For 8 crystals of three elements, the volume per atom and density shown below come from calculations with PBE, run in VASP 6.6.1. Unlike the other columns, the mean atomic mass needs no calculation, since the formula alone fixes it.

| crystal | structure | volume per atom (Å³) | mean atomic mass (u) | density (g/cm³) |
|---|---|---|---|---|
| SrOs4As12 | Im-3 | 19.1 | 102.80 | 8.96 |
| Cd2TeSe5 | Pmm2 | 36.4 | 93.41 | 4.26 |
| SiSbSe | P3m1 | 22.7 | 76.27 | 5.58 |
| TaAl5Au | P4/mmm | 17.3 | 73.26 | 7.03 |
| Ga2SeS3 | C2/m | 21.2 | 52.43 | 4.11 |
| Sc2BP3 | P6/mmm | 16.4 | 32.27 | 3.26 |
| Zn2Si3N3 | P-62m | 13.2 | 32.13 | 4.04 |
| Ti2BeH6 | Fm-3m | 6.2 | 12.31 | 3.32 |

By and large, the higher the mean atomic mass, the higher the density. Not every pair fits. With a mean atomic mass of 93.41 u, Cd2TeSe5 is ahead of TaAl5Au at 73.26 u, but its density of 4.26 g/cm³ is lower than the 7.03 g/cm³ of TaAl5Au. The explanation is space. Each atom of Cd2TeSe5 occupies 36.4 Å³, compared with 17.3 Å³ in TaAl5Au, and that more than offsets the greater mass of its atoms. SrOs4As12 tops the list for density with 8.96 g/cm³, while Sc2BP3 comes last with 3.26 g/cm³.